# Maximum gap near the Fermi level and distance to the site's neighbours of point defects in crystals that contain gallium

For 8 point defects in crystals that contain gallium, the maximum gap near the Fermi level and distance to the site's neighbours were calculated with PBEsol using VASP and are given below.

| crystal | crystal structure | defect | max. gap near the Fermi level (eV) | mean distance to neighbours (Å) |
|---|---|---|---|---|
| Al2GaSb3 | P3m1 | Hg-doped, cell of 36 atoms | 0.212 | 2.76 |
| Ga3InN4 | P3m1 | 8.33% Sn | 0.264 | 2.09 |
| Ga5InN6 | P3m1 | Si-doped, cell of 36 atoms | 0.371 | 1.79 |
| Ga2Cu2SeS3 | C2 | 25% Pd | 0.397 | 2.38 |
| Ga4As3P | P-43m | Te-doped, cell of 32 atoms | 0.587 | 2.70 |
| AlGaInN3 | P3m1 | Cd-doped, cell of 36 atoms | 0.664 | 2.18 |
| GaIn3O6 | R3 | Sn-doped, cell of 40 atoms | 1.121 | 2.13 |
| GaInO3 | R3c | 25% Cd | 1.436 | 2.26 |

Values of maximum gap near the Fermi level extend from 0.212 eV, calculated for Hg-doped Al2GaSb3, up to 1.436 eV, calculated for GaInO3 with 25% Cd. No consistent connection is found here between distance to the site's neighbours and maximum gap near the Fermi level. Averaged over the 5 crystals that contain indium, the maximum gap near the Fermi level is 0.771 eV, compared with 0.399 eV for the rest of the table.